For 16 films with (100) faces, the surface energy and mean nearest-neighbour distance were calculated with PET-OMAD-S, using UPET 0.3.1. The results are given in the following table.

```json
[
  {"crystal": "Nb4N3(100)", "crystal structure": "I4/mmm", "film": "10.9 Å", "surface energy (J/m²)": 1.44, "mean nearest-neighbour distance (Å)": 2.120},
  {"crystal": "Zn4CdS5(100)", "crystal structure": "I-4m2", "film": "7.8 Å", "surface energy (J/m²)": 0.47, "mean nearest-neighbour distance (Å)": 2.293},
  {"crystal": "GePbSeS(100)", "crystal structure": "Pmn2_1", "film": "6.1 Å", "surface energy (J/m²)": 0.51, "mean nearest-neighbour distance (Å)": 2.557},
  {"crystal": "AuRhPb4(100)", "crystal structure": "I422", "film": "7.1 Å", "surface energy (J/m²)": 0.45, "mean nearest-neighbour distance (Å)": 2.765},
  {"crystal": "TiPtSiGe(100)", "crystal structure": "Pmn2_1", "film": "3.6 Å", "surface energy (J/m²)": 1.40, "mean nearest-neighbour distance (Å)": 2.391},
  {"crystal": "TiSi2(100)", "crystal structure": "Cmcm", "film": "7.0 Å", "surface energy (J/m²)": 2.10, "mean nearest-neighbour distance (Å)": 2.465},
  {"crystal": "ZnCd2Se3(100)", "crystal structure": "I-4m2", "film": "8.5 Å", "surface energy (J/m²)": 0.34, "mean nearest-neighbour distance (Å)": 2.499},
  {"crystal": "In3SbAsP(100)", "crystal structure": "Imm2", "film": "8.6 Å", "surface energy (J/m²)": 0.50, "mean nearest-neighbour distance (Å)": 2.615},
  {"crystal": "Ba2HfSe4(100)", "crystal structure": "I4/mmm", "film": "10.2 Å", "surface energy (J/m²)": 0.36, "mean nearest-neighbour distance (Å)": 2.746},
  {"crystal": "CdSb2(100)", "crystal structure": "Pna2_1", "film": "22.7 Å", "surface energy (J/m²)": 0.24, "mean nearest-neighbour distance (Å)": 2.789},
  {"crystal": "VZn2BAs4(100)", "crystal structure": "I-4", "film": "13.4 Å", "surface energy (J/m²)": 0.96, "mean nearest-neighbour distance (Å)": 2.217},
  {"crystal": "AlIn4P5(100)", "crystal structure": "Imm2", "film": "4.1 Å", "surface energy (J/m²)": 0.64, "mean nearest-neighbour distance (Å)": 2.420},
  {"crystal": "Ti2O3(100)", "crystal structure": "Pnma", "film": "7.9 Å", "surface energy (J/m²)": 1.64, "mean nearest-neighbour distance (Å)": 1.946},
  {"crystal": "WO2(100)", "crystal structure": "rutile", "film": "12.5 Å", "surface energy (J/m²)": 1.66, "mean nearest-neighbour distance (Å)": 1.940},
  {"crystal": "AlGa2SbAs2(100)", "crystal structure": "I-4m2", "film": "8.4 Å", "surface energy (J/m²)": 0.61, "mean nearest-neighbour distance (Å)": 2.480},
  {"crystal": "Nb2AsP(100)", "crystal structure": "Imm2", "film": "8.4 Å", "surface energy (J/m²)": 2.51, "mean nearest-neighbour distance (Å)": 2.488}
]
```

The surface energy ranges from 0.24 J/m² for CdSb2(100) to 2.51 J/m² for Nb2AsP(100). A higher surface energy mostly goes together with a smaller mean nearest-neighbour distance in this table. An exception is found in Nb2AsP(100) and VZn2BAs4(100): the surface energy of Nb2AsP(100) is higher (2.51 J/m² against 0.96 J/m²), but its mean nearest-neighbour distance of 2.488 Å is larger than the 2.217 Å of VZn2BAs4(100). Averaged over the 3 crystals that contain titanium, the surface energy is 1.71 J/m², against 0.82 J/m² for the remaining crystals.